Overview of crystals that contain niobium with calculated volume per atom and density of states near the Fermi level

The table lists the volume per atom and density of states near the Fermi level of 11 crystals that contain niobium, calculated with PBEsol in Quantum ESPRESSO.

| crystal | volume per atom (Å³) | DOS within 0.2 eV of the Fermi level (states/eV per atom) |
|---|---|---|
| Nb5Te4 (I4/m) | 21.40 | 0.599 |
| Nb2Ge (CdI2 type) | 17.77 | 0.570 |
| TiNbAl2 (Pmmm) | 16.03 | 0.650 |
| NbAl2Co (I-4m2) | 14.12 | 0.761 |
| TiNbWSi6 (P2) | 13.79 | 0.355 |
| NbWO5 (Amm2) | 13.46 | 0.438 |
| Nb2CS (P6_3/mmc) | 13.34 | 0.413 |
| Nb2W2C3 (I4/mmm) | 11.76 | 0.504 |
| HfNb2CN2 (Imm2) | 11.04 | 0.310 |
| Ta3NbC4 (C2/m) | 10.95 | 0.334 |
| NbCrWN3 (Imm2) | 9.72 | 0.418 |

Ranking the crystals by volume per atom and by density of states near the Fermi level gives broadly similar orders, with a larger volume per atom usually meaning a higher density of states near the Fermi level. Counter to this tendency, the density of states near the Fermi level of TiNbWSi6 (0.355 states/eV per atom) is lower than that of Nb2W2C3 (0.504 states/eV per atom), even though the volume per atom of TiNbWSi6 is larger (13.79 Å³ vs 11.76 Å³). Another exception involves Nb5Te4 and NbAl2Co. The volume per atom of Nb5Te4 is larger than that of NbAl2Co, at 21.40 Å³ versus 14.12 Å³, but its density of states near the Fermi level of 0.599 states/eV per atom is lower than the 0.761 states/eV per atom of NbAl2Co. These results do not establish that every crystal listed can be synthesised. Some are known only as calculated structures.